The density and mean nearest-neighbour distance of crystals that contain tin from calculation

This table holds calculated density and mean nearest-neighbour distance for 16 crystals that contain tin. The calculations used r2SCAN and were run in the unnamed plane-wave code. The mean atomic mass column is derived from the formulas, not from the calculations.

| crystal | structure | density (g/cm³) | mean atomic mass (u) | mean nearest-neighbour distance (Å) |
|---|---|---|---|---|
| Sr2SnPbO6 | P4/mmm | 6.96 | 59.71 | 2.215 |
| Si8Ge2SnC | P1 | 3.55 | 41.72 | 2.208 |
| AlCu2Sn3 | Fmm2 | 7.38 | 85.03 | 2.756 |
| Si6SnC | Pm | 3.28 | 37.40 | 2.165 |
| HfSn3O8 | Cmmm | 7.50 | 55.22 | 2.064 |
| Ti12Zn2TlSn | P-6m2 | 6.23 | 64.27 | 2.870 |
| Sn3TeS2 | P-3m1 | 5.64 | 91.31 | 2.962 |
| Ni3SnPbS2 | R-3m | 7.89 | 80.87 | 2.346 |
| GaCu2Ag4Sn | Amm2 | 9.47 | 93.38 | 2.764 |
| GeSn5C4 | R3m | 6.52 | 71.42 | 2.231 |
| Si8Ge3Sn2C3 | P3m1 | 4.02 | 44.75 | 2.189 |
| BaSnO3 | cubic perovskite | 7.16 | 60.81 | 2.237 |
| NiCu2Sn | Amm2 | 9.40 | 76.12 | 2.571 |
| LuAuSn | P6_3mc | 11.97 | 163.55 | 2.832 |
| SnC | R3m | 6.75 | 65.36 | 2.184 |
| ZnSnO3 | P2/c | 6.93 | 46.42 | 1.996 |

Of the crystals in the table, Sn3TeS2 has the largest mean nearest-neighbour distance, at 2.962 Å, and ZnSnO3 has the smallest mean nearest-neighbour distance, at 1.996 Å. Where the mean nearest-neighbour distance is larger, the mean atomic mass is mostly higher too.

An exception to this is Ti12Zn2TlSn. Its mean nearest-neighbour distance (2.870 Å) is larger than that of Ni3SnPbS2 (2.346 Å), yet its mean atomic mass (64.27 u) is lower than the 80.87 u of Ni3SnPbS2. A pair with almost equal mean nearest-neighbour distance is Ti12Zn2TlSn and LuAuSn, at 2.870 Å and 2.832 Å. Their mean atomic mass differs clearly, at 64.27 u and 163.55 u. The calculations here do not establish that each crystal can be made. A few of them exist only on paper.